The density and volume per atom given here for 10 crystals of space group Pm-3m were calculated, with PBE as the method and VASP as the code. The column with the mean atomic mass needs no calculation, since the formula fixes it.

```
crystal   density (g/cm³)  mean atomic mass (u)  volume per atom (Å³)
HfTe4                6.39                 137.8                 35.78
KRe3W               11.27                 156.3                 23.03
As4S                 4.92                  66.3                 22.38
RuB4                 5.80                  28.9                  8.26
B3As5                5.72                  50.9                 14.76
TaH3Br               7.94                  52.8                 11.04
Mo2C3                6.12                  45.6                 12.38
Mg3PtCl              4.93                  60.7                 20.45
Mg3CdSe4             4.75                  62.7                 21.90
CaB6                 2.44                  15.0                 10.20
```

At the top of the range in volume per atom sits HfTe4 with 35.78 Å³, and at the bottom RuB4 with 8.26 Å³. In most cases, the crystal with the larger volume per atom also has the higher mean atomic mass. An example that does not fit is HfTe4, whose volume per atom (35.78 Å³) is larger than that of KRe3W (23.03 Å³), although its mean atomic mass (137.8 u) is lower than that of KRe3W (156.3 u). Averaged over the 3 crystals that contain boron, the volume per atom is 11.07 Å³. For the rest it is 20.99 Å³.